## Computed surface energy, density of states near the Fermi level and work function of films that contain silicon

We calculated the surface energy, density of states near the Fermi level and work function of 12 films that contain silicon with PBE. The calculations were run in VASP 6.6.1, and the results are collected in the table below.

```
crystal,crystal structure,film,surface energy (J/m²),DOS within 0.2 eV of the Fermi level (states/eV per atom),work function (eV)
Si2C(010),C2/m,9.7 Å,1.294,0.234,4.543
TaSiC2(11-20),R3m,9.6 Å,1.788,0.250,3.999
Pt2Si(101),I4/mmm,9.8 Å,1.238,0.311,4.949
PdPtSi2(010),P2_1/m,7.1 Å,1.382,0.364,4.776
NiPdSiGe(100),Pmn2_1,5.1 Å,1.225,0.420,4.457
NbW2Si6(100),C2/m,16.0 Å,2.218,0.441,4.327
Si3GeC2(100),Imm2,4.9 Å,1.599,0.526,5.137
Si4GePb(11-20),P3m1,4.1 Å,0.760,0.531,4.546
TiSi(010),Pnma,5.5 Å,1.893,0.603,4.127
GaMoSi(0001),P3_212,13.2 Å,1.962,0.652,4.114
Zr3Ru2WSi3(010),Amm2,5.9 Å,2.471,0.954,3.911
Ti2Ni2SiGe(100),Pmn2_1,7.4 Å,2.333,1.068,4.418
```

The surface energy and the work function tend to run in opposite directions here. Where the surface energy is higher, the work function is mostly smaller. One exception is Si3GeC2(100). Its surface energy is higher than that of NiPdSiGe(100) (1.599 J/m² against 1.225 J/m²), yet its work function is larger (5.137 eV against 4.457 eV). Of the crystals listed, Si3GeC2(100) has the largest work function, at 5.137 eV, and Zr3Ru2WSi3(010) has the smallest work function, at 3.911 eV.